## Computed longitudinal speed of sound, shear modulus and transverse speed of sound for crystals of space group Cm that contain platinum

The longitudinal speed of sound, shear modulus and transverse speed of sound of 6 crystals of space group Cm that contain platinum were computed with SevenNet-l3i5. SevenNet was used for all runs, and the table shows the results.

| crystal | longitudinal speed of sound (km/s) | shear modulus (GPa) | transverse speed of sound (km/s) |
|---|---|---|---|
| Pt3Te4Se2 | 2.01 | 11 | 1.1 |
| Ga2Pt3Sn2 | 3.38 | 21 | 1.3 |
| Ni2Pt7Ir | 3.63 | 67 | 1.9 |
| InPtRuSb | 3.79 | 25 | 1.5 |
| Ni2Pt3Ir5 | 4.29 | 89 | 2.2 |
| Al5CuPt | 5.02 | 31 | 2.2 |

In general, a higher transverse speed of sound goes with a higher longitudinal speed of sound. Ni2Pt7Ir and InPtRuSb go against this. Ni2Pt7Ir has a higher transverse speed of sound (1.9 km/s against 1.5 km/s), yet its longitudinal speed of sound is lower (3.63 km/s against 3.79 km/s).